All 9 crystals that contain aluminium in the table were run through UPET with PET-OMat-S to obtain their minimum optical phonon frequency, maximum zone-centre phonon frequency without LO shift and density.

| crystal | min. optical phonon at Γ (cm⁻¹) | max. phonon at Γ, no LO shift (cm⁻¹) | density (g/cm³) |
|---|---|---|---|
| AlAu2Sn (P-6m2) | 39 | 182.4 | 10.51 |
| Al4CoPtRu2 (P4/mmm) | 80 | 385.1 | 8.77 |
| KBaAl2Au2 (Cm) | 37 | 250.2 | 6.43 |
| La2Al3Pb (Pmm2) | -31 | 385.3 | 5.87 |
| TiAlMo (P3m1) | -86 | 308.6 | 5.82 |
| Al5Cu4Ag (Cm) | 80 | 365.2 | 5.59 |
| Al6CoAu (P-6m2) | -125 | 387.2 | 5.41 |
| Al2BSbAs2 (P3m1) | 56 | 551.5 | 4.15 |
| Al8SbAs2P5 (R3m) | 39 | 454.2 | 2.96 |

Crystals with a higher density tend to have a lower maximum zone-centre phonon frequency without LO shift, though not in every case. Compared with TiAlMo, Al4CoPtRu2 has a higher density, 8.77 g/cm³ against 5.82 g/cm³, and nevertheless a higher maximum zone-centre phonon frequency without LO shift, 385.1 cm⁻¹ against 308.6 cm⁻¹. Looking down the density column, the values run from 2.96 g/cm³ for Al8SbAs2P5 to 10.51 g/cm³ for AlAu2Sn. Where the table lists a negative phonon frequency, read it as imaginary. Such a mode means that this form of the structure is not stable.